This table holds calculated surface energy, density of states near the Fermi level and mean nearest-neighbour distance for 11 films that contain niobium. The method is r2SCAN, and the program is the unnamed code.

```
crystal         crystal structure    film  surface energy (J/m²)  DOS within 0.2 eV of the Fermi level (states/eV per atom)  mean nearest-neighbour distance (Å)
HfTaNbC3(110)                I4mm   6.7 Å                   1.60                                                        0.2                               2.1801
NbC(10-10)              NiAs type   5.4 Å                   2.50                                                        0.4                               2.1449
NbN(11-20)                WC type  10.3 Å                   3.19                                                        0.4                               2.1662
TaNb2N3(11-20)              P-6m2   8.8 Å                   3.29                                                        0.5                               2.1474
TaNbN(100)                 P4/nmm   7.9 Å                   2.59                                                        0.6                               2.1305
Nb4CN(010)                 P2_1/m   4.7 Å                   2.91                                                        0.7                               2.0726
Nb2W(001)                  I4/mmm  19.4 Å                   2.60                                                        1.0                               2.7662
Nb7Ru(100)                 I4/mmm   6.9 Å                   2.47                                                        1.1                               2.7582
Ti5Nb(010)                     Cm   8.5 Å                   2.05                                                        1.1                               2.7345
Nb2Ni(100)                 I4/mcm   9.2 Å                   2.66                                                        1.1                               2.5329
Nb8Au(100)                 I4/mmm   9.7 Å                   2.92                                                        1.2                               2.7518
```

The surface energy ranges from 1.60 J/m² for HfTaNbC3(110) up to 3.29 J/m² for TaNb2N3(11-20). No clear link between the surface energy and the mean nearest-neighbour distance shows up in these rows.

The surface energy of Nb4CN(010) is 2.91 J/m², that of Nb8Au(100) 2.92 J/m², close to each other. Yet the mean nearest-neighbour distance is 2.0726 Å for Nb4CN(010) and 2.7518 Å for Nb8Au(100). Averaged over the 4 crystals that contain nitrogen, the surface energy is 3.00 J/m². Over the remaining ones it is 2.40 J/m².